The table below lists the electron affinity, minimum direct gap and ionisation energy of 9 films with (100) faces, calculated with PBE0@PBE in GPAW. All calculations were performed on structures that had been relaxed beforehand with r2SCAN.

```
crystal        crystal structure             film  electron affinity (eV)  minimum direct gap (eV)  ionisation energy (eV)
GaB2As3(100)                Imm2            7.2 Å                    3.90                      1.9                   5.780
PbSbS2Br(100)               C2/m           20.5 Å                    3.74                      2.1                   5.855
Si5Ge(100)                  Imm2  5.8 Å, H-capped                    2.67                      2.9                   5.528
ZnCdTe2(100)              Pmn2_1            6.8 Å                    2.94                      3.4                   6.326
Ag3PS4(100)               Pmn2_1           15.1 Å                    3.28                      3.5                   6.737
SrBrF(100)                P4/nmm            6.3 Å                    1.16                      5.5                   6.676
BaZrO3(100)               I4/mcm           11.9 Å                    1.38                      6.2                   7.442
BaClF(100)                P4/nmm            8.7 Å                    0.69                      7.0                   7.710
KHF2(100)                 I4/mcm            8.4 Å                    0.72                      9.7                  10.396
```

In general, the ionisation energy is higher where the minimum direct gap is larger, with some exceptions. One departure from the trend concerns Si5Ge(100) and GaB2As3(100). With a minimum direct gap of 2.9 eV, Si5Ge(100) lies above GaB2As3(100) at 1.9 eV, but its ionisation energy, 5.528 eV, is lower than that of GaB2As3(100), 5.780 eV.

The mean minimum direct gap is 7.4 eV for the 3 crystals that contain fluorine and 3.3 eV for all other crystals in the table. The largest minimum direct gap in the table belongs to KHF2(100) (9.7 eV), the smallest to GaB2As3(100) (1.9 eV).